Band gaps of crystals that contain hafnium

Values of band gaps were computed with LDA in Quantum ESPRESSO for 11 crystals that contain hafnium. They are listed below. The crystal structures had been relaxed with PBEsol before these calculations. Unlike the other columns, the mean atomic mass is not calculated but taken from the formula.

| crystal | structure | mean atomic mass (u) | band gap (eV) |
|---|---|---|---|
| Zr3HfO8 | P-42m | 48 | 4.06 |
| ZrHf3O8 | Cm | 63 | 4.21 |
| ZrHf3N4 | Pm-3m | 85 | 0.00 |
| RbHf2GaO6 | P4/mmm | 61 | 1.59 |
| HfTeO | P3m1 | 107 | 0.00 |
| Hf3Ta2 | P3m1 | 179 | 0.00 |
| ZrHfN2 | Fdd2 | 74 | 0.00 |
| ZrHf3O8 | C2/c | 63 | 4.34 |
| RbHf2AlO6 | P4/mmm | 57 | 2.30 |
| Sr2HfMnO6 | I4/m | 50 | 1.10 |
| HfN | rock salt | 96 | 0.00 |

There is a tendency for the band gap to be smaller in crystals whose mean atomic mass is higher. One exception is ZrHf3O8 (Cm). Its mean atomic mass is higher than that of Sr2HfMnO6 (63 u against 50 u), but its band gap, 4.21 eV, is larger than that of Sr2HfMnO6, 1.10 eV. Of the crystals in the table, 7 contain oxygen. Their mean band gap is 2.51 eV, while that of the others is 0.00 eV.